The following table summarizes the minimum direct gap and mean nearest-neighbour distance of 10 crystals that contain potassium, as calculated with GPAW at the MS2 level.

| crystal | structure | minimum direct gap (eV) | mean nearest-neighbour distance (Å) |
|---|---|---|---|
| KNbO3 | R3m | 3.57 | 2.0600 |
| KH | rock salt | 3.97 | 2.8143 |
| KSnP | P6_3mc | 1.42 | 2.8221 |
| CsK2P | Heusler | 1.78 | 3.5124 |
| CsKCl2 | R-3m | 5.58 | 3.2606 |
| KClO3 | R3m | 5.60 | 1.7783 |
| CsK2Sb | Heusler | 1.56 | 3.7376 |
| KI | rock salt | 4.67 | 3.5425 |
| KNbSe3 | R3m | 0.85 | 2.6331 |
| KSnAs | P6_3mc | 0.79 | 2.9102 |

- The largest mean nearest-neighbour distance in the table is found for CsK2Sb (3.7376 Å), and the smallest for KClO3 (1.7783 Å).
- No clear relation between the minimum direct gap and the mean nearest-neighbour distance is apparent in this table.
- For CsKCl2 and KClO3, the minimum direct gap is practically identical, at 5.58 eV and 5.60 eV, whereas the mean nearest-neighbour distance differs markedly, at 3.2606 Å and 1.7783 Å.